# Calculated Debye temperature and formation energy for crystals that contain lithium

We calculated Debye temperature and formation energy for 13 crystals that contain lithium with SevenNet-0, running SevenNet. The values follow.

```
crystal             elastic Debye temperature (K)  formation energy (eV/atom)
LiErAg2 (P4/mmm)                              187                       -0.23
Li2Ag2SO (Immm)                               219                       -0.82
Li2MgAg (Pmma)                                231                       -0.15
Li3LaBiP (P3m1)                               243                       -0.85
LiCuAg (Imma)                                 251                       -0.06
LiSbF4 (R-3m)                                 277                       -2.37
LiNbS2 (P3m1)                                 314                       -1.15
LiNi6P4 (P-6m2)                               356                       -0.58
KLi4TaO5 (P-1)                                447                       -2.31
Li4TaNb2BiO12 (R3)                            458                       -2.24
Li2NbBiO6 (R-3)                               459                       -1.83
NaLiMgC2O6 (R3)                               488                       -1.96
LiAlSiGeO6 (C2)                               613                       -2.47
```

LiCuAg has the highest formation energy in the table, -0.06 eV/atom. The lowest belongs to LiAlSiGeO6, with -2.47 eV/atom. A higher formation energy tends to go with a lower Debye temperature, with some exceptions. An exception is Li2NbBiO6. Its formation energy, -1.83 eV/atom, is higher than that of LiSbF4, -2.37 eV/atom, but its Debye temperature, 459 K, is higher than the 277 K of LiSbF4. Debye temperature values of 251 K for LiCuAg and 219 K for Li2Ag2SO give another exception: the Debye temperature of LiCuAg is higher, although its formation energy is higher (-0.06 eV/atom against -0.82 eV/atom).